### Calculated substitution energy and density of states near the Fermi level for point defects in crystals that contain germanium

For 10 point defects in crystals that contain germanium, substitution energy and density of states near the Fermi level were calculated with PBEsol in GPAW, and the table gives the results.

```json
[
  {"crystal": "SnGeSiC", "crystal structure": "P6_3mc", "defect": "Al-doped, cell of 32 atoms", "substitution energy (eV)": 0.68, "DOS within 0.4 eV of the Fermi level (states/eV per atom)": 0.11},
  {"crystal": "Ge5C", "crystal structure": "I-4m2", "defect": "In-doped, cell of 30 atoms", "substitution energy (eV)": -2.89, "DOS within 0.4 eV of the Fermi level (states/eV per atom)": 0.14},
  {"crystal": "SiGe2Sn", "crystal structure": "R3m", "defect": "Sb-doped, cell of 32 atoms", "substitution energy (eV)": 0.37, "DOS within 0.4 eV of the Fermi level (states/eV per atom)": 0.14},
  {"crystal": "Si6Ge5Sn", "crystal structure": "P3m1", "defect": "Co-doped, cell of 36 atoms", "substitution energy (eV)": 1.49, "DOS within 0.4 eV of the Fermi level (states/eV per atom)": 0.17},
  {"crystal": "GeSn", "crystal structure": "R-3m", "defect": "Mn-doped, cell of 28 atoms", "substitution energy (eV)": 1.11, "DOS within 0.4 eV of the Fermi level (states/eV per atom)": 0.20},
  {"crystal": "PdPtSiGe", "crystal structure": "P2_1/m", "defect": "Bi-doped, cell of 32 atoms", "substitution energy (eV)": 1.45, "DOS within 0.4 eV of the Fermi level (states/eV per atom)": 0.29},
  {"crystal": "PtGe", "crystal structure": "Pnma", "defect": "As-doped, cell of 32 atoms", "substitution energy (eV)": 0.68, "DOS within 0.4 eV of the Fermi level (states/eV per atom)": 0.29},
  {"crystal": "GeC", "crystal structure": "rock salt", "defect": "N-doped, cell of 32 atoms", "substitution energy (eV)": -2.09, "DOS within 0.4 eV of the Fermi level (states/eV per atom)": 0.32},
  {"crystal": "GeSb2Te4", "crystal structure": "R-3m", "defect": "Li-doped, cell of 28 atoms", "substitution energy (eV)": -1.01, "DOS within 0.4 eV of the Fermi level (states/eV per atom)": 0.42},
  {"crystal": "Hf6Ni16Ge7", "crystal structure": "Fm-3m", "defect": "In-doped, cell of 29 atoms", "substitution energy (eV)": 1.53, "DOS within 0.4 eV of the Fermi level (states/eV per atom)": 0.61}
]
```

Substitution energy ranges from −2.89 eV for In-doped Ge5C to 1.53 eV for In-doped Hf6Ni16Ge7. In these data, substitution energy does not follow density of states near the Fermi level in any clear way. Split by whether they contain carbon, the crystals give mean substitution energies of −1.43 eV for the 3 that do and 0.80 eV for the others. Defect energies are for neutral defects, with atoms exchanged with the pure elements.